# Computed minimum direct gap and effective hole mass of crystals of three elements

We calculated the minimum direct gap and effective hole mass of 8 crystals of three elements with PBE in Elk, and the table collects the results. A relaxation with PBEsol preceded these calculations and fixed the structures.

| crystal | structure | minimum direct gap (eV) | hole mass (mₑ) |
|---|---|---|---|
| HfSiC2 | P3m1 | 1.3 | 0.9 |
| Ca3PF3 | Pm-3m | 2.3 | 0.5 |
| ScInN2 | P-3m1 | 1.2 | 0.4 |
| ScInN2 | R-3m | 2.6 | 0.4 |
| ZrSnO3 | cubic perovskite | 1.8 | 0.4 |
| Al3AsP2 | P3m1 | 2.4 | 0.3 |
| Al3AsP2 | I-4m2 | 1.9 | 0.3 |
| GaAlSb2 | P-4m2 | 0.5 | 0.1 |

Of all entries, ScInN2 (R-3m) has the largest minimum direct gap (2.6 eV) and GaAlSb2 has the smallest (0.5 eV). The effective hole mass does not follow the minimum direct gap in any clear way here. A mean minimum direct gap of 2.2 eV holds for the 3 crystals that contain phosphorus, against 1.5 eV for the rest.